Calculated maximum atomic spin moment, degree of spin polarisation near the Fermi level and density of states near the Fermi level for crystals of space group Amm2

We calculated maximum atomic spin moment, degree of spin polarisation near the Fermi level and density of states near the Fermi level for 14 crystals of space group Amm2 with r2SCAN in the unnamed plane-wave code, and the results are collected in the table below. All structures used here come from an earlier relaxation with PBEsol. Unlike the other columns, mean atomic mass follows from the chemical formula alone.

| crystal | mean atomic mass (u) | max. spin moment of an atom (μB) | degree of spin polarisation (%) | DOS within 0.2 eV of the Fermi level (states/eV per atom) |
|---|---|---|---|---|
| VWO5 | 45 | 0.7 | 84.98 | 0.2 |
| FeNiB2 | 34 | 1.5 | 18.43 | 0.3 |
| NbMnB2 | 42 | 2.5 | 20.27 | 0.3 |
| Co3PtSi4 | 61 | 0.8 | 44.83 | 0.3 |
| Ta2Cr3CN4 | 59 | 0.9 | 50.17 | 0.3 |
| FeNi3B4 | 34 | 1.4 | 17.44 | 0.3 |
| VMnB2 | 32 | 2.2 | 31.32 | 0.4 |
| Co2Pd4Si3 | 70 | 1.0 | 41.49 | 0.4 |
| Fe3NiSi2 | 47 | 2.2 | 19.60 | 0.4 |
| Y2Mn2AlSb | 73 | 3.6 | 28.94 | 0.5 |
| Fe3CoAuPd | 88 | 3.1 | 56.22 | 0.6 |
| Fe3CoCuPd | 66 | 3.0 | 51.68 | 0.6 |
| Fe3CoNiPd | 65 | 3.1 | 65.82 | 0.8 |
| GdY5 | 100 | 7.7 | 5.19 | 0.8 |

In most cases a larger maximum atomic spin moment goes along with a higher density of states near the Fermi level. The trend breaks for NbMnB2 and Co2Pd4Si3. With 2.5 μB against 1.0 μB, the maximum atomic spin moment of NbMnB2 is larger, while its density of states near the Fermi level of 0.3 states/eV per atom is lower than the 0.4 states/eV per atom of Co2Pd4Si3.